Below you'll find net spin moment per atom and band gap for 7 crystals that contain chlorine. These are calculated values. I used VASP 6.6.1 with HSE06. Before these runs, the structures were relaxed with a different method, r2SCAN+rVV10. The mean atomic mass follows from the formula alone. The calculations don't give it.

| crystal | structure | net moment per atom (μB) | band gap (eV) | mean atomic mass (u) |
|---|---|---|---|---|
| VCl3 | R-3 | 0.5 | 2.583 | 39 |
| CrCl3 | R-3 | 0.8 | 3.831 | 40 |
| ReTe2Cl12 | P-1 | 0.2 | 2.341 | 58 |
| CrClO | Pmmn | 1.0 | 3.210 | 34 |
| NiCl2 | R-3m | 0.7 | 4.032 | 43 |
| CoCl2 | CdI2 type | 1.0 | 4.080 | 43 |
| CoCl2 | R-3m | 1.0 | 4.086 | 43 |

If you sort by band gap, the net spin moment per atom mostly rises along with it. A larger band gap tends to mean a larger net spin moment per atom. CrClO and NiCl2 are a counterexample. With 4.032 eV against 3.210 eV, NiCl2 has the larger band gap. But its net spin moment per atom is smaller: 0.7 μB, against 1.0 μB for CrClO.